The table below lists the ionisation energy and band gap of 10 films that contain tantalum, calculated with HSE06@PBE in GPAW 26.7.0. The atomic positions and cell parameters were fixed at the result of a preceding relaxation with r2SCAN.

| crystal | crystal structure | film | ionisation energy (eV) | band gap (eV) |
|---|---|---|---|---|
| TaInO4(001) | P2/c | 5.2 Å | 8.1 | 4.51 |
| NaTaN2(11-20) | R-3m | 7.8 Å | 4.4 | 2.09 |
| TaNbO5(010) | P2_1/m | 9.6 Å | 7.4 | 4.07 |
| Ta2O5(010) | Pmmn | 6.5 Å | 6.8 | 3.79 |
| LaTaO4(010) | P2/c | 17.0 Å | 7.9 | 5.91 |
| TaAlO4(110) | I4_1md | 9.2 Å | 9.1 | 5.00 |
| LaTaSiGeO8(100) | I-4m2 | 10.4 Å | 8.0 | 4.43 |
| MgTaNbO6(100) | P-42_1m | 7.1 Å | 9.1 | 4.83 |
| TaRhO4(110) | I4_1md | 7.1 Å | 7.6 | 2.09 |
| TaTlS3(010) | Pnma | 3.5 Å | 6.9 | 2.36 |

In general, the band gap is larger where the ionisation energy is higher, with some exceptions. Not every pair follows the trend, however. TaRhO4(110) has a higher ionisation energy than Ta2O5(010), with 7.6 eV compared with 6.8 eV, but its band gap of 2.09 eV is smaller than the 3.79 eV of Ta2O5(010). Another exception is found for TaInO4(001) and LaTaO4(010). Although TaInO4(001) has the higher ionisation energy, at 8.1 eV against 7.9 eV, its band gap of 4.51 eV is smaller than the 5.91 eV obtained for LaTaO4(010).